Using VASP, the band gaps of the 17 crystals that contain oxygen collected in this table were computed with rSCAN. For every crystal, the structure entering these calculations had first been relaxed with PBEsol. Mean atomic masses were obtained from the formulas and are not outputs of the calculations.

| crystal | structure | mean atomic mass (u) | band gap (eV) |
|---|---|---|---|
| TiSiO4 | P2_1 | 23 | 4.5 |
| TiSnPb2O6 | Imm2 | 68 | 3.0 |
| Er2BiO2 | I4/mmm | 115 | 0.0 |
| TaNO | C2/m | 70 | 2.6 |
| LiNbO3 | R-3 | 30 | 4.4 |
| Sr2TiSnO6 | I4/m | 44 | 3.5 |
| HfPbO3 | cubic perovskite | 87 | 2.9 |
| ZrTiCd2O6 | P4/mmm | 46 | 0.0 |
| Sr2GaSbO6 | Fm-3m | 46 | 1.8 |
| HfSnPb2O6 | P4/mmm | 81 | 2.9 |
| TaAsO4 | Pmn2_1 | 53 | 2.4 |
| HfO2 | fluorite | 70 | 4.4 |
| AlGaFe4O8 | F-43m | 32 | 0.0 |
| Sr2ZrRuO6 | P4/mmm | 46 | 0.0 |
| Sr2HfNbO6 | P4/mmm | 54 | 0.0 |
| GeSnO4 | I4_1md | 43 | 1.7 |
| Ba2TaBiO6 | C2/m | 76 | 2.8 |

Comparing the mean atomic mass with the band gap across the table reveals no systematic trend. Close agreement in mean atomic mass between TaAsO4 (53 u) and Sr2HfNbO6 (54 u) is not matched by their band gap, which is 2.4 eV and 0.0 eV.